Table of distance to the site's neighbours, substitution energy and change in volume per atom for point defects in crystals that contain germanium

Calculated quantities: distance to the site's neighbours, substitution energy and change in volume per atom. Set: 6 point defects in crystals that contain germanium. Method: PET-OMAD-S+D3(BJ). Program: UPET.

```
crystal   crystal structure                      defect  mean distance to neighbours (Å)  substitution energy (eV)  change in volume (%)
SiGe3O8                Pmmm  Sb-doped, cell of 48 atoms                             1.95                      2.51                 1.730
SiGe7                Pmn2_1  Al-doped, cell of 32 atoms                             2.42                      0.33                 0.615
MgGeP2                I-42d  Al-doped, cell of 32 atoms                             2.33                     -0.36                 0.218
Ge5Sn3                 P3m1  Tl-doped, cell of 32 atoms                             2.59                      0.93                 0.187
Ru4Si3Ge                 R3  Al-doped, cell of 32 atoms                             2.68                     -0.48                -0.278
GeSn3O8                Cmmm  Ga-doped, cell of 24 atoms                             2.00                      1.31                -1.819
```

Of all entries, Sb-doped SiGe3O8 has the highest substitution energy, 2.51 eV, and Al-doped Ru4Si3Ge the lowest, -0.48 eV. On the whole, distance to the site's neighbours decreases as substitution energy increases. Entries with a higher substitution energy mostly show a smaller distance to the site's neighbours. The tendency does not hold for Tl-doped Ge5Sn3 compared with Al-doped MgGeP2. Although the substitution energy of Tl-doped Ge5Sn3 is higher (0.93 eV against -0.36 eV), its distance to the site's neighbours, 2.59 Å, is larger than the 2.33 Å of Al-doped MgGeP2.